**Table of density of states near the Fermi level, mean nearest-neighbour distance and formation energy for crystals that contain tungsten**

The table below lists the density of states near the Fermi level, mean nearest-neighbour distance and formation energy of 13 crystals that contain tungsten, calculated with rev-vdW-DF2 in VASP.

<table>
<tr><th>crystal</th><th>structure</th><th>DOS within 0.2 eV of the Fermi level (states/eV per atom)</th><th>mean nearest-neighbour distance (Å)</th><th>formation energy (eV/atom)</th></tr>
<tr><td>WC</td><td>R3m</td><td>0.423</td><td>2.188</td><td>-0.001</td></tr>
<tr><td>AgWP2Se6</td><td>C2</td><td>0.531</td><td>2.325</td><td>-0.039</td></tr>
<tr><td>VWMoS6</td><td>Cm</td><td>0.382</td><td>2.377</td><td>-1.012</td></tr>
<tr><td>WPCl</td><td>P-6m2</td><td>0.672</td><td>2.515</td><td>-0.038</td></tr>
<tr><td>VWSe4</td><td>P-6m2</td><td>0.274</td><td>2.518</td><td>-0.634</td></tr>
<tr><td>ReWTeSe3</td><td>P3m1</td><td>0.536</td><td>2.571</td><td>-0.173</td></tr>
<tr><td>W3Si5Ge</td><td>Cm</td><td>0.107</td><td>2.612</td><td>-0.241</td></tr>
<tr><td>WP2</td><td>I4/mmm</td><td>0.572</td><td>2.620</td><td>-0.017</td></tr>
<tr><td>WPI</td><td>P-6m2</td><td>0.652</td><td>2.631</td><td>0.219</td></tr>
<tr><td>VWTe3Se</td><td>P3m1</td><td>0.340</td><td>2.652</td><td>-0.276</td></tr>
<tr><td>NbWTe2Se2</td><td>P-6m2</td><td>0.589</td><td>2.674</td><td>-0.467</td></tr>
<tr><td>WAsI</td><td>P-6m2</td><td>0.865</td><td>2.689</td><td>0.325</td></tr>
<tr><td>WSbCl</td><td>P-6m2</td><td>0.771</td><td>2.695</td><td>0.168</td></tr>
</table>

The formation energy and the density of states near the Fermi level broadly follow each other in this table: where one is higher, the other is mostly higher. Compare WC and NbWTe2Se2: WC has a higher formation energy, -0.001 eV/atom against -0.467 eV/atom, and still its density of states near the Fermi level of 0.423 states/eV per atom is lower than the 0.589 states/eV per atom of NbWTe2Se2. Splitting the table helps here: 3 crystals contain vanadium, with a mean formation energy of -0.641 eV/atom, while the other crystals average -0.026 eV/atom.